Table of calculated defect formation energy and maximum shift of a host atom: cadmium vacancies

This table gives calculated values, not measured ones: the defect formation energy and maximum shift of a host atom of 9 cadmium vacancies, obtained with SevenNet-l3i5+D3(BJ) in SevenNet 0.13.0.

```
crystal     crystal structure                                               defect  defect formation energy (eV)  max. shift of a host atom (Å)
Lu4CdNi                 F-43m                         Cd vacancy, cell of 23 atoms                           1.6                          0.027
Zn3CdO4                  P3m1                         Cd vacancy, cell of 31 atoms                           4.3                          0.239
Cd6Se5S                    R3           Cd vacancy (site 4 of 4), cell of 23 atoms                           2.9                          0.262
Zn2CdS3                    R3           Cd vacancy (site 1 of 2), cell of 23 atoms                           3.6                          0.262
Cd3SeS2                  P3m1  Cd vacancy (next to 3 S and 1 Se), cell of 23 atoms                           3.2                          0.325
Cd2PbTe2Se                 Cm           Cd vacancy (site 4 of 4), cell of 35 atoms                           1.1                          0.325
ZnCd2TeSe2                 Cm           Cd vacancy (site 4 of 4), cell of 35 atoms                           1.8                          0.419
Cd2TeSe                 P-4m2                         Cd vacancy, cell of 31 atoms                           1.6                          0.454
Cd2SnO4                  Pbam                         Cd vacancy, cell of 27 atoms                           4.4                          0.619
```

The Cd vacancy in Lu4CdNi marks the lower end of the maximum shift of a host atom values with 0.027 Å, and the Cd vacancy in Cd2SnO4 the upper end with 0.619 Å. Across these crystals, knowing the maximum shift of a host atom tells little about the defect formation energy.

Defect energies here are for neutral defects, with the pure elements as the reference for added or removed atoms.